We now look at 10 films that contain tungsten. Their mean nearest-neighbour distance and surface energy, as given below, come from PET-MAD-S 1.6 calculations carried out in UPET.

```
crystal         crystal structure    film  mean nearest-neighbour distance (Å)  surface energy (J/m²)
TaW(010)                     Cmmm  18.5 Å                                2.761                  2.904
W2MoSi5Ge(010)                 Cm   6.8 Å                                2.547                  2.100
WP2(010)                   Cmc2_1   5.6 Å                                2.302                  1.224
WMo(001)                     Pmmm  15.6 Å                                2.692                  3.269
W2B(101)                   I4/mcm   7.2 Å                                2.295                  3.518
HfWO4(100)                 Pmn2_1   4.6 Å                                1.922                  1.920
W3Si4Ge2(010)                C2/m   6.8 Å                                2.565                  1.959
Ta2NbW5(100)               I4/mmm   9.0 Å                                2.703                  3.129
W5Mo(010)                    Cmmm   8.9 Å                                2.670                  3.435
TaWC(11-20)                  P3m1   4.6 Å                                2.087                  3.702
```

The mean nearest-neighbour distance does not follow the surface energy in any clear way across this table. For the mean nearest-neighbour distance, the two extremes are TaW(010), at 2.761 Å, and HfWO4(100), at 1.922 Å.